Screening of crystals that contain indium: formation energy, density and volume per atom

Calculations with PBE in VASP provided the formation energy, density and volume per atom of 10 crystals that contain indium, which are presented in the following table. The mean atomic mass requires no calculation of the kind reported here, since it is fixed by the chemical formula.

| crystal | structure | formation energy (eV/atom) | density (g/cm³) | volume per atom (Å³) | mean atomic mass (u) |
|---|---|---|---|---|---|
| AlInCu2O4 | Imm2 | -1.5492 | 5.7 | 12.2 | 42 |
| AlGaIn2O4 | P-3m1 | -1.7708 | 6.4 | 12.7 | 49 |
| In3BN4 | Pm | 0.1217 | 6.4 | 13.3 | 51 |
| InAuPd2 | Heusler | -0.3962 | 12.7 | 17.2 | 131 |
| InAu2PdSn | P3m1 | -0.2162 | 11.3 | 21.6 | 147 |
| In2Ag | R3m | 0.0349 | 7.8 | 23.9 | 113 |
| In4Pd | Ccce | -0.1957 | 7.6 | 24.7 | 113 |
| Al2Ga2InAs5 | R3m | -0.3626 | 4.6 | 24.8 | 68 |
| In3Ge2BiSe8 | C222 | -0.2775 | 6.0 | 26.4 | 95 |
| GaIn4Sb2As3 | R3m | -0.1572 | 5.3 | 31.2 | 100 |

Crystals with a higher density tend to have a higher mean atomic mass as well, although the trend is not without exceptions. One departure from the trend concerns AlGaIn2O4 and GaIn4Sb2As3. With 6.4 g/cm³ against 5.3 g/cm³, AlGaIn2O4 has the higher density, but its mean atomic mass (49 u) is lower than that of GaIn4Sb2As3 (100 u). Although the atoms of GaIn4Sb2As3 are heavier, it is the less dense of the two. This follows from the volume per atom, which is 31.2 Å³ for GaIn4Sb2As3 against 12.7 Å³ for AlGaIn2O4.